**Comparison of crystals of space group R3m by mean nearest-neighbour distance, density and minimum direct gap**

Calculated values of mean nearest-neighbour distance, density and minimum direct gap for 7 crystals of space group R3m are collected in the table. All calculations used TM and were run in VASP 6.6.1.

```
crystal  mean nearest-neighbour distance (Å)  density (g/cm³)  minimum direct gap (eV)
In2O3                                 2.1332              6.8                      0.9
Ga2AsP                                2.3754              4.8                      1.3
ZnTe                                  2.6205              5.8                      1.6
Al2AsP                                2.3833              3.1                      2.2
MgTe                                  2.7813              3.8                      2.8
KNbO3                                 2.0658              4.6                      3.4
Al2O3                                 1.8661              3.7                      4.2
```

Crystals with a higher density tend to have a smaller minimum direct gap. One departure from this trend concerns KNbO3 and Al2AsP. Although the density of KNbO3 is higher (4.6 g/cm³ versus 3.1 g/cm³), its minimum direct gap is larger (3.4 eV versus 2.2 eV). Among these crystals, the minimum direct gap is largest for Al2O3 (4.2 eV) and smallest for In2O3 (0.9 eV).